Crystals that contain cobalt and their calculated density of states near the Fermi level and formation energy

What you see in the table are the density of states near the Fermi level and formation energy of 14 crystals that contain cobalt, calculated with LDA using VASP 6.6.1. We didn't compute the mean atomic mass. It is set by the formula of each crystal.

| crystal | structure | DOS within 0.2 eV of the Fermi level (states/eV per atom) | mean atomic mass (u) | formation energy (eV/atom) |
|---|---|---|---|---|
| CoPdTe4 | P2/m | 0.42 | 112.63 | -0.33 |
| TaAlCoRu | P4mm | 0.58 | 91.98 | -0.51 |
| TaNbCo6 | P4/mmm | 0.98 | 78.43 | -0.31 |
| Ti2TaCo3 | P4/mmm | 0.90 | 75.58 | -0.39 |
| NbCo2 | cubic Laves | 1.50 | 70.26 | -0.24 |
| AlCo2Ag | P4/mmm | 1.16 | 63.18 | 0.01 |
| TiNbCo4 | F-43m | 1.46 | 62.75 | -0.34 |
| Mn3Co4 | R-3m | 1.57 | 57.22 | -0.02 |
| Mn2Fe4CoNi | R3m | 1.63 | 56.36 | 0.12 |
| Ti2CoCu | P2_1/m | 1.01 | 54.55 | -0.19 |
| Co2Si | antifluorite | 1.39 | 48.65 | -0.29 |
| VCo2Si2 | I4/mmm | 0.71 | 45.00 | -0.42 |
| MnFe2CoB2 | Fmm2 | 0.98 | 41.20 | -0.40 |
| TiCoSi4 | Amm2 | 0.54 | 36.52 | -0.39 |

In general, a higher density of states near the Fermi level comes with a higher formation energy in this table, with some exceptions. Not every pair fits. For MnFe2CoB2 the density of states near the Fermi level is 0.98 states/eV per atom and for CoPdTe4 it is 0.42 states/eV per atom, so MnFe2CoB2 is ahead there. Its formation energy, however, is lower: -0.40 eV/atom for MnFe2CoB2, -0.33 eV/atom for CoPdTe4.